**Data on crystals that contain antimony: density and volume per atom**

The table below lists the density and volume per atom of 14 crystals that contain antimony, calculated with PBE+D3(BJ) in VASP.

```
crystal       structure  density (g/cm³)  volume per atom (Å³)
LiSb2              R-3m             5.90                  23.5
Si8GeSb3S2           P1             4.03                  21.4
BiSb                 C2             8.45                  32.5
YSb           rock salt             6.09                  28.7
InSb              I-4m2             7.28                  27.0
InSb3              P4bm             7.52                  26.5
InSb3             Fm-3m             7.70                  25.9
SrCu2Sb2         P4/nmm             6.96                  21.9
MgSb          rock salt             4.87                  24.9
InSb             P4/nmm             7.22                  27.2
GeSb2Te4          I-4m2             6.37                  30.8
LaCuSb2          P4/nmm             7.71                  24.0
InSb        zinc blende             5.61                  35.0
GaSb           wurtzite             5.52                  28.8
```

At 8.45 g/cm³, the density of BiSb is the highest in the table, while Si8GeSb3S2 has the lowest, 4.03 g/cm³. Between density and volume per atom, the table shows no evident trend. All densities here follow from one relation: mean atomic mass over volume per atom, converted from u/Å³ to g/cm³ by a factor of 1.6605.